**Table of effective electron mass and birefringence, crystals that contain tin**

The table holds calculated effective electron mass and birefringence of 10 crystals that contain tin. Method: r2SCAN+D3(BJ)-ATM. Program: unnamed code.

```
crystal      structure  electron mass (mₑ)  birefringence, extraordinary less ordinary index
SiGeSn2O8        I-4m2               0.253                                            0.0559
Zn4SiSnO8        F-43m               0.272                                            0.0000
Zn2SiSnO6           R3               0.276                                           -0.0333
MgZn3SiSnO8        R3m               0.290                                            0.0186
HfZn2SnO6           R3               0.318                                           -0.1066
Mg3ZnSiSnO8        R3m               0.333                                           -0.0278
Sr2HfSnO6        Fm-3m               0.359                                            0.0000
Mg4SiSnO8        F-43m               0.365                                            0.0000
Hf2SiSnO8        I-4m2               0.578                                            0.1058
Cs2SnF6          Fm-3m               0.691                                            0.0000
```

Here the birefringence says little about the effective electron mass. No clear trend is seen.